Crystals that contain potassium: minimum optical phonon frequency and mean nearest-neighbour distance

The table below lists the minimum optical phonon frequency and mean nearest-neighbour distance of 7 crystals that contain potassium, as calculated with HSE06 in the unnamed plane-wave code. The mean atomic mass is included for reference. It is derived from the composition, not calculated.

| crystal | structure | min. optical phonon at Γ (cm⁻¹) | mean nearest-neighbour distance (Å) | mean atomic mass (u) |
|---|---|---|---|---|
| KInSe2 | R-3m | 88.32 | 2.916 | 77.97 |
| KBaTa2O6 | Fm-3m | 130.67 | 2.185 | 63.43 |
| KSrHf2O6 | P4/mmm | 41.84 | 2.234 | 57.97 |
| KSrNb2O6 | P4/mmm | 104.04 | 2.162 | 40.85 |
| KBaV2O6 | Fm-3m | -291.78 | 2.076 | 37.43 |
| KBaTi2O6 | Fm-3m | -400.43 | 2.139 | 36.82 |
| KSrTi2O6 | P4/mmm | -90.11 | 2.110 | 31.84 |

The mean atomic mass and the minimum optical phonon frequency tend to increase together: where the mean atomic mass is higher, the minimum optical phonon frequency is mostly higher too. The tendency does not hold for KInSe2 and KBaTa2O6. With a mean atomic mass of 77.97 u, KInSe2 exceeds KBaTa2O6 (63.43 u) in this respect, but its minimum optical phonon frequency of 88.32 cm⁻¹ is lower than that of KBaTa2O6, which is 130.67 cm⁻¹. Averaged over the 3 crystals that contain barium, the minimum optical phonon frequency is -187.18 cm⁻¹. For the others it is 36.02 cm⁻¹.

Negative entries in this table of phonon frequencies represent imaginary frequencies. Where such a value appears, the structure is not stable in the form considered.